# Calculated distance to the site's neighbours and change in volume per atom for point defects in crystals that contain arsenic

This table covers 8 point defects in crystals that contain arsenic. It shows distance to the site's neighbours and change in volume per atom. These were computed with r2SCAN, using the unnamed plane-wave code.

| crystal | crystal structure | defect | mean distance to neighbours (Å) | change in volume (%) |
|---|---|---|---|---|
| ZrRuAs | P-62m | Ta-doped, cell of 27 atoms | 3.026 | -0.891 |
| AlIn5As6 | Cm | Pb-doped, cell of 48 atoms | 2.763 | 1.143 |
| Zn2Sn2SbAs3 | C2 | Hg-doped, cell of 32 atoms | 2.662 | 1.572 |
| TaAs | I4_1md | Hf-doped, cell of 36 atoms | 2.652 | 0.585 |
| Al7As5P2 | R3m | Hg-doped, cell of 56 atoms | 2.607 | 0.669 |
| InAs | wurtzite | 12.5% Si | 2.579 | -0.402 |
| BaCu6As2 | P4/mmm | 25% Ge | 2.440 | 0.237 |
| Zn2CuAs2O8 | P-1 | 12.5% N | 1.793 | 0.927 |

Ta-doped ZrRuAs has the largest distance to the site's neighbours, at 3.026 Å. Zn2CuAs2O8 with 12.5% N has the smallest, at 1.793 Å. There is no clear link between distance to the site's neighbours and change in volume per atom in these data.